# Computed values of distance to the site's neighbours, density of states near the Fermi level and change in volume per atom for point defects in crystals that contain hafnium

This entry records calculated distance to the site's neighbours, density of states near the Fermi level and change in volume per atom for 14 point defects in crystals that contain hafnium. All values were obtained with PBE as implemented in CP2K 2026.2.

| crystal | crystal structure | defect | mean distance to neighbours (Å) | DOS within 0.4 eV of the Fermi level (states/eV per atom) | change in volume (%) |
|---|---|---|---|---|---|
| Zr2Hf2C3N | C2/m | 12.5% Nb, +0.8% biaxial strain in the (10-10) plane | 2.3025 | 0.2 | -0.434 |
| HfAlN | Pmn2_1 | 12.5% C | 2.0115 | 0.2 | -0.094 |
| HfTiSi2Ge2 | F222 | 16.7% W | 2.7650 | 0.3 | -1.575 |
| YHfC4 | Pmmm | 16.7% Ca | 2.8304 | 0.2 | 0.545 |
| ZrHfN2 | P-6m2 | 16.7% C | 2.2712 | 0.3 | 1.358 |
| Zr3Hf2Pb | P-6m2 | 8.33% Ti | 3.1993 | 0.9 | -0.999 |
| HfN | NiAs type | 25% Zr, −3% biaxial strain in the (0001) plane | 2.2757 | 0.3 | 0.743 |
| Hf2CO | R-3m | 25% S | 2.4507 | 0.3 | 4.830 |
| Zr2HfN3 | P-3m1 | 8.33% C | 2.2798 | 0.3 | 0.717 |
| ZrHfTi2Si4 | Pm | 25% As | 2.7081 | 0.5 | 2.120 |
| Hf5Al2C3 | R-3m | N-doped, cell of 30 atoms | 2.2568 | 0.3 | -0.745 |
| Hf4Nb2CN5 | P-3m1 | 20% O | 2.3036 | 0.3 | 0.427 |
| HfNb3Al2C2 | P3m1 | 25% Ga | 3.0206 | 0.4 | -0.172 |
| Hf3Al2WC2 | P3m1 | 25% Si | 2.6098 | 0.4 | 4.658 |

No clear relation between the change in volume per atom and the distance to the site's neighbours is apparent in this table. The largest change in volume per atom in the table belongs to Hf2CO with 25% S, at 4.830 %. The smallest belongs to HfTiSi2Ge2 with 16.7% W, at -1.575 %.